**Calculated maximum atomic spin moment and formation energy of crystals of space group P-3m1**

Below are the maximum atomic spin moment and formation energy of 8 crystals of space group P-3m1, as calculated using PBEsol in VASP.

```
crystal    max. spin moment of an atom (μB)  formation energy (eV/atom)
VCrBi2                                  3.0                      0.4071
Co3Pd2                                  1.8                      0.0859
EuIn2Bi2                                6.6                     −0.2954
KEuNi2As2                               6.4                     −0.5847
Mn2CdSiO6                               3.5                     −1.5290
Ba2CoCuO6                               0.7                     −1.6437
LaSc2TiO6                               0.9                     −3.2337
Gd2O3                                   6.8                     −3.5578
```

The formation energy and the maximum atomic spin moment do not appear to be related in any consistent way here. VCrBi2 shows the highest formation energy in the table, at 0.4071 eV/atom, whilst Gd2O3 shows the lowest, at −3.5578 eV/atom. Averaged over the 4 crystals that contain oxygen, the formation energy is −2.4910 eV/atom. For the others the mean is −0.0968 eV/atom.

These results say nothing about whether every crystal listed can be synthesised. Some are known only from calculation.